### Band gap, ionisation energy and electron affinity of films that contain cadmium

For 8 films that contain cadmium, the table gives band gap, ionisation energy and electron affinity. The values come from PBEsol calculations run in GPAW. Geometries come from a prior relaxation with PBE.

```
crystal            crystal structure                    film  band gap (eV)  ionisation energy (eV)  electron affinity (eV)
CdF2(111)                   fluorite                  15.8 Å            2.9                     8.3                     5.4
Cd4Te3Se(010)                     Cm                   4.6 Å            2.3                     5.6                     3.3
Be2Cd2TeS3(11-20)               P3m1                   5.9 Å            1.9                     5.6                     3.7
ZnCdSe2(11-20)                  P3m1                   8.4 Å            1.7                     5.9                     4.2
Cd2Hg2SeS3(11-20)               P3m1                   8.5 Å            1.2                     5.9                     4.7
ZnCdHgSe3(11-20)                P3m1                   8.6 Å            1.1                     5.6                     4.5
HgCdTe2(11-20)                     –  7 Å, Te at the surface            1.0                     5.2                     4.2
CdSnTe3(11-20)                   R3m                   8.8 Å            0.7                     4.7                     4.0
```

Crystals with a higher ionisation energy mostly have a larger band gap as well. Compare Cd2Hg2SeS3(11-20) with Cd4Te3Se(010). Cd2Hg2SeS3(11-20) has the higher ionisation energy, 5.9 eV against 5.6 eV, and still its band gap of 1.2 eV is smaller than the 2.3 eV of Cd4Te3Se(010). The band gap is largest for CdF2(111) and smallest for CdSnTe3(11-20), at 2.9 eV and 0.7 eV respectively. A mean band gap of 1.1 eV holds for the 3 crystals that contain mercury, against 1.9 eV for the rest.